I calculated the band gap, density, mean nearest-neighbour distance and density of states near the Fermi level of 16 crystals that contain chlorine with PBE+D3(BJ), using VASP 6.6.1, and the values are collected in the table below.

| crystal | structure | band gap (eV) | density (g/cm³) | mean nearest-neighbour distance (Å) | DOS within 0.2 eV of the Fermi level (states/eV per atom) |
|---|---|---|---|---|---|
| CuCl2 | fluorite | 0.000 | 3.956 | 2.6365 | 1.562 |
| CeBiSe2Cl2 | P4mm | 0.000 | 6.559 | 2.8225 | 1.207 |
| CrWAs2Cl2 | P-6m2 | 0.000 | 7.383 | 2.5054 | 0.730 |
| Ru2Br5Cl | Amm2 | 0.000 | 5.209 | 2.4492 | 0.729 |
| NiRhCl6 | C2 | 0.000 | 3.659 | 2.3144 | 0.615 |
| VWAs2Cl2 | P-6m2 | 0.000 | 7.258 | 2.5471 | 0.609 |
| NbBiCl | P3m1 | 0.000 | 8.237 | 2.6968 | 0.561 |
| ZnCu2Cl6 | C2/m | 0.000 | 3.634 | 2.3138 | 0.558 |
| Zr2AlPd3Cl2 | I-4m2 | 0.000 | 6.254 | 2.5872 | 0.531 |
| VInAs2Cl2 | Amm2 | 0.000 | 4.274 | 2.4684 | 0.516 |
| NiOsCl6 | C2 | 0.000 | 4.339 | 2.3390 | 0.515 |
| Hf2AlPd3Cl2 | I-4m2 | 0.000 | 8.168 | 2.5725 | 0.441 |
| AuSbAsCl | P3m1 | 0.000 | 7.011 | 2.5326 | 0.409 |
| As2P5Cl3 | Cm | 0.000 | 3.093 | 2.3808 | 0.230 |
| CuSbCl2F2 | P4mm | 0.000 | 4.574 | 2.2996 | 0.124 |
| Li2PH2Cl | Amm2 | 0.000 | 1.646 | 1.9042 | 0.093 |

There is a loose tendency for crystals with a larger mean nearest-neighbour distance to have a higher density too. Compare CuCl2 with CrWAs2Cl2. The mean nearest-neighbour distance of CuCl2 is 2.6365 Å, that of CrWAs2Cl2 2.5054 Å, but the density of CuCl2, 3.956 g/cm³, is lower than that of CrWAs2Cl2, 7.383 g/cm³. The density ranges from 1.646 g/cm³ for Li2PH2Cl up to 8.237 g/cm³ for NbBiCl.